Using MACE with MACE-MPA-0, I obtained the Young's modulus, transverse speed of sound and Poisson's ratio of 19 crystals that contain lead, listed in the table below.

```
crystal	structure	Young's modulus (GPa)	transverse speed of sound (km/s)	Poisson's ratio
Ta2PbO6	R3	134	2.506	0.2228
ZnPbCl6	R-3	29	1.748	0.2441
SrSn2PbO6	Pmm2	179	3.113	0.2494
Ge3PbO8	C2/m	240	3.670	0.2638
Ba4Zr5PbO15	P4/mmm	208	3.603	0.2724
SrPb3	Cu3Au type	42	1.333	0.2769
K2Si2Pb2O7	P-3	54	2.095	0.2801
Rb6PbO5	I4mm	42	1.826	0.2818
Li2PbO3	Cmc2_1	75	2.257	0.2913
ZnPb3Se4	Pm-3m	56	1.695	0.2994
TiNbPb2O6	P4mm	69	1.840	0.3006
LiGaPb2O6	P-31m	143	2.627	0.3159
BaAl2PbO6	P4/mmm	133	2.690	0.3289
InPbS2	P4/mmm	55	1.804	0.3306
Si4Ge3Sn3PbC5	Pm	88	2.416	0.3344
ZrTaPb2O6	Fm-3m	146	2.449	0.3400
BaNb2PbO6	Fm-3m	152	2.776	0.3479
BeCdPb2As4	I-42m	45	1.607	0.3611
AlAg6Pb	Pmm2	46	1.315	0.3843
```

In general, the Young's modulus is higher where the transverse speed of sound is higher, though not in every case. The tendency does not hold for ZnPbCl6 and AlAg6Pb. The transverse speed of sound of ZnPbCl6 is higher (1.748 km/s, against 1.315 km/s for AlAg6Pb). Its Young's modulus is lower (29 GPa, against 46 GPa). Ge3PbO8 has the highest transverse speed of sound in the table, at 3.670 km/s, while the lowest transverse speed of sound, 1.315 km/s, belongs to AlAg6Pb.